The maximum gap near the Fermi level and substitution energy shown below were computed for 14 point defects in crystals that contain tin using r2SCAN in the unnamed plane-wave code.

```
crystal    crystal structure                      defect  max. gap near the Fermi level (eV)  substitution energy (eV)
Cu2ZnSnS4              I-42m  Ru-doped, cell of 32 atoms                               0.337                     1.140
MgSnO3                   R-3  Sb-doped, cell of 40 atoms                               1.776                     7.028
Si9Sn                    R3m  Sb-doped, cell of 40 atoms                               0.417                     0.401
Si5SnC6                 P3m1   N-doped, cell of 48 atoms                               0.758                     0.141
SrSnO3                  Imma  Fe-doped, cell of 30 atoms                               0.735                     1.914
SiGeSnN4              P2_1/m  Sb-doped, cell of 28 atoms                               1.695                     2.316
SnO2                P4_2/mnm  Ta-doped, cell of 24 atoms                               2.045                    -2.849
Si3Ge4Sn               P-43m  Sb-doped, cell of 32 atoms                               0.454                     0.691
ZrPdSn          half-Heusler   P-doped, cell of 24 atoms                               0.575                     0.576
ThSnI6                 P-31c  Zr-doped, cell of 32 atoms                               1.456                     1.849
MgZnSn2O6                 R3  Al-doped, cell of 40 atoms                               2.548                    -1.904
BeAg2SnS4                I-4  Ge-doped, cell of 32 atoms                               1.528                     0.152
Si3SnO8                 Immm  In-doped, cell of 48 atoms                               4.583                     2.540
BeSnAs2                I-42d  Al-doped, cell of 32 atoms                               0.988                    -0.324
```

Knowing the maximum gap near the Fermi level of a crystal in this set says little about its substitution energy. Of all entries, Sb-doped MgSnO3 shows the highest substitution energy and Ta-doped SnO2 the lowest.

All defects are taken to be neutral, with energies given for exchange of atoms with the pure elements.